### Calculated density and effective hole mass of crystals of three elements

We report here the density and effective hole mass of 7 crystals of three elements. Each value comes from an r2SCAN+D4 calculation run in VASP 6.6.1.

```
crystal,structure,density (g/cm³),hole mass (mₑ)
Li5BiO,F-43m,3.54,0.17
MgSiSb2,Pna2_1,4.09,0.24
GaAlN2,P3m1,4.78,0.69
B2SbP,R3m,4.93,0.24
AgNO2,Imm2,4.95,1.62
Ag3PO3,R3c,7.15,0.60
Ag3AsO3,R3c,7.60,1.08
```

The highest density in the table belongs to Ag3AsO3, at 7.60 g/cm³, and the lowest to Li5BiO, at 3.54 g/cm³. The effective hole mass and the density tend to rise together: a larger effective hole mass usually comes with a higher density.

An exception is found in GaAlN2 and B2SbP. The effective hole mass is 0.69 mₑ for GaAlN2 and 0.24 mₑ for B2SbP, so GaAlN2 has the larger effective hole mass, while its density, 4.78 g/cm³, is lower than that of B2SbP, 4.93 g/cm³. Among the entries, 3 contain silver. Their mean density is 6.57 g/cm³, compared with 4.33 g/cm³ for the rest.